Table of density and formation energy for crystals that contain selenium

The following table collects the calculated density and formation energy of 10 crystals that contain selenium. The calculations were carried out in UPET 0.3.1 at the PET-OMat-S level.

```
crystal,structure,density (g/cm³),formation energy (eV/atom)
Sn5Te4Se,R-3m,6.18,-0.32
MgZn2CdSe3S,Cm,4.45,-0.84
Y3AgTeSeS3,P-6,3.32,-1.23
LiAlSe2,R3m,3.36,-0.98
Cd2Ge2Te3Se,Pmmm,6.41,-0.20
Ca2GaCuSe4,I-42m,3.82,-1.04
In2CuAgSe4,Ama2,5.46,-0.39
Cd4Hg4Te7Se,P3m1,6.45,-0.32
Ge5Se4S,R-3m,5.32,-0.20
Mg2MnSe3,Immm,4.55,-0.95
```

Crystals with a higher density tend to have a higher formation energy as well. Of Sn5Te4Se and Ge5Se4S, it is Sn5Te4Se that has the higher density (6.18 g/cm³, against 5.32 g/cm³ for Ge5Se4S). Its formation energy, however, is lower: -0.32 eV/atom against -0.20 eV/atom. A mean density of 5.77 g/cm³ is found for the 3 crystals that contain cadmium, and one of 4.57 g/cm³ for the rest. The density ranges from 3.32 g/cm³ for Y3AgTeSeS3 to 6.45 g/cm³ for Cd4Hg4Te7Se.